**Maximum shift of a host atom and outward shift of the neighbours of selenium vacancies**

We calculate the maximum shift of a host atom and outward shift of the neighbours of 15 selenium vacancies with PBEsol in GPAW and collect the values in the table below.

| crystal | crystal structure | defect | max. shift of a host atom (Å) | mean outward shift of neighbours (Å) |
|---|---|---|---|---|
| Cd2SeS | P3m1 | Se vacancy (site 3 of 3), cell of 35 atoms | 0.578 | −0.524 |
| MnZnSe2 | R3m | Se vacancy (next to 3 Mn and 1 Zn), cell of 27 atoms | 0.803 | −0.497 |
| Ga5CuSe8 | P-42m | Se vacancy (next to 3 Ga), cell of 27 atoms | 0.698 | −0.346 |
| VAlSe4 | I-4 | Se vacancy, cell of 29 atoms | 0.690 | −0.314 |
| Al2TeSe | – | Se vacancy, sheet, cell of 35 atoms | 0.334 | −0.288 |
| NaGaSe2 | I4/mcm | Se vacancy, cell of 31 atoms | 0.300 | −0.237 |
| Ge3TeSeS | Cm | Se vacancy, cell of 23 atoms | 0.528 | −0.234 |
| Ge4Se3S | – | Se vacancy (site 2 of 3), sheet, cell of 31 atoms | 0.580 | −0.222 |
| Se | P3_221 | Se vacancy, cell of 26 atoms | 0.256 | −0.215 |
| Ge6TeSe2S3 | P3m1 | Se vacancy (site 1 of 2), cell of 35 atoms | 0.269 | −0.136 |
| YSe | I4/mmm | Se vacancy, −2% biaxial strain in the (001) plane, cell of 31 atoms | 0.066 | −0.043 |
| HfSiSe | P4/nmm | Se vacancy, −1% biaxial strain in the (001) plane, cell of 23 atoms | 0.055 | −0.027 |
| MoSe2 | – | Se vacancy, sheet, cell of 35 atoms | 0.103 | −0.026 |
| PdSe2 | Pa-3 | Se vacancy, cell of 23 atoms | 0.213 | −0.006 |
| Cu3Se2 | P-42_1m | Se vacancy, cell of 29 atoms | 0.442 | 0.136 |

The outward shift of the neighbours ranges from −0.524 Å for the Se vacancy in Cd2SeS to 0.136 Å for the Se vacancy in Cu3Se2. The table shows a tendency for the maximum shift of a host atom to decrease as the outward shift of the neighbours increases. The Se vacancy in Cu3Se2 breaks the pattern relative to the Se vacancy in Se. Its outward shift of the neighbours is larger (0.136 Å against −0.215 Å), and still its maximum shift of a host atom is larger (0.442 Å against 0.256 Å).